# Results for crystals that contain oxygen: median optical transition energy, refractive index at 589 nm and refractive index at 193 nm

The values below were calculated, not measured. They cover median optical transition energy, refractive index at 589 nm and refractive index at 193 nm for 10 crystals that contain oxygen and were obtained with r2SCAN+rVV10 in VASP. Before these calculations, the structures had been relaxed with r2SCAN.

```
crystal            structure  median optical transition energy (eV)  refractive index at 589 nm  refractive index at 193 nm
PbZrO3      cubic perovskite                                  6.253                       2.616                         2.5
HfSnPb2O6             P4/mmm                                  6.667                       2.512                         2.3
ScAl2Ag3O6              C2/m                                  5.465                       2.509                         1.2
Sc2AlAg3O6              C2/m                                  5.671                       2.508                         1.4
ScAgO2                  R-3m                                  5.932                       2.490                         1.6
LaSO                    Cmce                                  7.266                       2.490                         2.3
AlAgO2                  R-3m                                  5.335                       2.464                         1.0
Bi2TeO6                 Cmce                                  7.272                       2.442                         2.4
SnPbO3      cubic perovskite                                  6.452                       2.430                         2.1
CaNbVO6                   Cm                                  6.660                       2.412                         2.0
```

At the top of the range in median optical transition energy stood Bi2TeO6 with 7.272 eV, and at the bottom AlAgO2 with 5.335 eV. Where the refractive index at 193 nm was higher, the median optical transition energy was mostly higher too. Against this tendency, PbZrO3 had a higher refractive index at 193 nm than HfSnPb2O6 (2.5 and 2.3) but a lower median optical transition energy (6.253 eV and 6.667 eV).